Crystals that contain oxygen compared by formation energy and band gap

Here are 11 crystals that contain oxygen with their formation energy and band gap. The values come from PBE calculations run in VASP.

| crystal | formation energy (eV/atom) | band gap (eV) |
|---|---|---|
| NbSiO4 (R-3m) | -1.96 | 0.0 |
| Ba3TaSn2O9 (P4/mmm) | -2.43 | 0.0 |
| BaTiAl2O6 (R32) | -2.69 | 1.6 |
| YSbO4 (P2/c) | -2.39 | 2.4 |
| Ba3Zr2SnO9 (P-3m1) | -2.97 | 3.9 |
| Nb2CO (P3m1) | -0.85 | 0.0 |
| Mg4SiSnO8 (C2/m) | -2.46 | 3.0 |
| Ba4Nb2AlFeO12 (Amm2) | -2.72 | 0.3 |
| Y2O3 (C2/m) | -3.57 | 4.0 |
| CrWO6 (P4/mmm) | -1.64 | 0.0 |
| ZrIn2PbO6 (R32) | -1.77 | 1.8 |

There is a general tendency for the formation energy to be lower where the band gap is larger, with some exceptions. A case that breaks the pattern is YSbO4. Its band gap is larger than that of Ba4Nb2AlFeO12 (2.4 eV vs. 0.3 eV), and still its formation energy is higher, -2.39 eV/atom against -2.72 eV/atom for Ba4Nb2AlFeO12. A further case is ZrIn2PbO6 versus Ba3TaSn2O9: with 1.8 eV against 0.0 eV, ZrIn2PbO6 has a larger band gap, but with -1.77 eV/atom against -2.43 eV/atom, its formation energy is higher. At the top end for formation energy is Nb2CO with -0.85 eV/atom. At the bottom is Y2O3 with -3.57 eV/atom. The 3 crystals that contain niobium have a mean formation energy of -1.84 eV/atom. The rest come to -2.49 eV/atom. Band gaps from PBE usually fall short of the measured values.